### Calculated maximum zone-centre phonon frequency without LO shift, mean nearest-neighbour distance, minimum optical phonon frequency and density for crystals of space group Cm

For 14 crystals of space group Cm, the maximum zone-centre phonon frequency without LO shift, mean nearest-neighbour distance, minimum optical phonon frequency and density given here come from PET-MAD-S 1.6+D3(BJ) calculations run in UPET 0.3.1.

| crystal | max. phonon at Γ, no LO shift (cm⁻¹) | mean nearest-neighbour distance (Å) | min. optical phonon at Γ (cm⁻¹) | density (g/cm³) |
|---|---|---|---|---|
| In4TeSeS2 | 294.62 | 2.58 | 37 | 5.1 |
| Bi2Sb2Te3S3 | 245.11 | 2.81 | 33 | 6.4 |
| HgCdSe2 | 186.78 | 2.64 | 22 | 6.8 |
| Bi4TeSe5 | 174.42 | 2.91 | 38 | 7.6 |
| Hf2TiSnS8 | 356.21 | 2.50 | 44 | 5.0 |
| InSbTe2Se | 188.09 | 2.85 | 31 | 6.3 |
| Bi4Sb2Te9 | 164.75 | 3.06 | 34 | 7.2 |
| Al2Ga2InAs5 | 365.58 | 2.46 | 55 | 4.8 |
| GeSnSb4Te8 | 181.68 | 2.97 | 34 | 6.3 |
| Sc3AlInN5 | 626.88 | 2.13 | −94 | 5.3 |
| AlIn2As2P | 411.35 | 2.45 | 63 | 4.8 |
| GaB2AsN2 | 899.79 | 1.71 | 152 | 5.4 |
| Zn2BeHg3Se6 | 478.12 | 2.43 | 11 | 6.8 |
| BiSbTe3 | 166.79 | 3.04 | 36 | 7.0 |

- As a rule, though not strictly, the maximum zone-centre phonon frequency without LO shift falls as the density rises in this table.
- GaB2AsN2 and Al2Ga2InAs5 go against this tendency: GaB2AsN2 has the higher density (5.4 g/cm³ against 4.8 g/cm³), yet its maximum zone-centre phonon frequency without LO shift is higher (899.79 cm⁻¹ against 365.58 cm⁻¹).
- Averaged over the 4 crystals that contain bismuth, the density is 7.0 g/cm³, compared with 5.7 g/cm³ for the rest.

The table reports imaginary phonon frequencies as negative numbers. Any negative entry marks the structure as unstable in its current form.